This section treats 18 point defects in crystals that contain ruthenium. The table gives their change in volume per atom and distance to the site's neighbours, each computed with PBE in VASP.

| crystal | crystal structure | defect | change in volume (%) | mean distance to neighbours (Å) |
|---|---|---|---|---|
| AlRu | CsCl type | 12.5% Nb | 2.31 | 2.65 |
| RuTe2 | Pnnm | Ta-doped, cell of 24 atoms | 2.18 | 2.73 |
| NiRuSi2 | Pmn2_1 | 25% Al | 2.13 | 2.53 |
| TiRuSi | Pnma | 25% Al | 1.84 | 2.66 |
| TiRuO4 | P-42_1m | 6.25% N | 1.26 | 2.08 |
| NiRu | R-3m | Pd-doped, cell of 32 atoms | 1.02 | 2.66 |
| RhRu5 | Pmm2 | 25% Ag | 0.92 | 2.73 |
| RuSb2 | Pnnm | Ir-doped, −2.4% biaxial strain in the (001) plane, cell of 24 atoms | 0.83 | 2.65 |
| RuWN | P4/nmm | 12.5% C | 0.73 | 2.06 |
| FeNi4Ru3 | R-3m | 25% Co | 0.18 | 2.59 |
| TiRu | CsCl type | 6.25% W | 0.15 | 2.66 |
| CaLa2RuO6 | R-3 | Ga-doped, cell of 40 atoms | -0.05 | 2.04 |
| GaRu3 | P6_3/mmc | Al-doped, cell of 24 atoms | -0.15 | 2.69 |
| TaNbRu2 | P4/mmm | W-doped, cell of 32 atoms | -0.29 | 2.67 |
| Al6Cu2Ru | P-3m1 | Fe-doped, cell of 36 atoms | -0.70 | 2.48 |
| Sr2TiRuO6 | P4/mmm | Sc-doped, cell of 40 atoms | -0.98 | 2.67 |
| Sr2FeRuO6 | Fm-3m | 16.7% N | -1.96 | 1.78 |
| Ru4Si3Ge | R3 | 25% Mn | -2.85 | 2.69 |

For TiRuSi with 25% Al the distance to the site's neighbours is 2.66 Å, for W-doped TaNbRu2 it is 2.67 Å, almost the same. The change in volume per atom, in contrast, differs clearly: 1.84 % and -0.29 %. Across the table, the distance to the site's neighbours and the change in volume per atom vary without a recognizable pattern. For the 4 crystals that contain oxygen, the distance to the site's neighbours averages 2.14 Å. The remaining crystals average 2.60 Å.